**Computed distance to the site's neighbours and change in volume per atom of zinc-doped crystals that contain germanium**

The table lists the distance to the site's neighbours and change in volume per atom of 9 zinc-doped crystals that contain germanium, which we calculate with r2SCAN+rVV10 in the unnamed plane-wave code.

```json
[
  {"crystal": "Al6Ge5", "crystal structure": "R-3c", "defect": "Zn-doped, cell of 44 atoms", "mean distance to neighbours (Å)": 2.5890, "change in volume (%)": -0.218},
  {"crystal": "GeO2", "crystal structure": "P3_121", "defect": "Zn-doped, cell of 27 atoms", "mean distance to neighbours (Å)": 1.8710, "change in volume (%)": 0.524},
  {"crystal": "GeSe", "crystal structure": "Pnma", "defect": "Zn-doped, cell of 32 atoms", "mean distance to neighbours (Å)": 2.3738, "change in volume (%)": 0.833},
  {"crystal": "Sc2Ge2Te5", "crystal structure": "P-3m1", "defect": "Zn-doped, cell of 36 atoms", "mean distance to neighbours (Å)": 3.2660, "change in volume (%)": -0.013},
  {"crystal": "SiGe", "crystal structure": "zinc blende", "defect": "Zn-doped, cell of 54 atoms", "mean distance to neighbours (Å)": 2.4066, "change in volume (%)": 0.155},
  {"crystal": "GeSb2Te4", "crystal structure": "R3m", "defect": "Zn-doped, cell of 28 atoms", "mean distance to neighbours (Å)": 2.6040, "change in volume (%)": 0.181},
  {"crystal": "Ge", "crystal structure": "P6_3/mmc", "defect": "Zn-doped, cell of 32 atoms", "mean distance to neighbours (Å)": 2.4162, "change in volume (%)": -0.151},
  {"crystal": "CdGeAs2", "crystal structure": "I-42d", "defect": "Zn-doped, cell of 40 atoms", "mean distance to neighbours (Å)": 2.4836, "change in volume (%)": -1.085},
  {"crystal": "GeBi2Te4", "crystal structure": "R-3m", "defect": "Zn-doped, cell of 28 atoms", "mean distance to neighbours (Å)": 3.2982, "change in volume (%)": -1.814}
]
```

Crystals with a larger change in volume per atom mostly have a smaller distance to the site's neighbours. One exception involves Zn-doped Sc2Ge2Te5 and Zn-doped CdGeAs2. The change in volume per atom of Zn-doped Sc2Ge2Te5 is larger (-0.013 % against -1.085 %), but its distance to the site's neighbours is larger (3.2660 Å against 2.4836 Å). The distance to the site's neighbours ranges from 1.8710 Å for Zn-doped GeO2 to 3.2982 Å for Zn-doped GeBi2Te4. The 3 crystals that contain tellurium have a mean distance to the site's neighbours of 3.0561 Å, the others one of 2.3567 Å.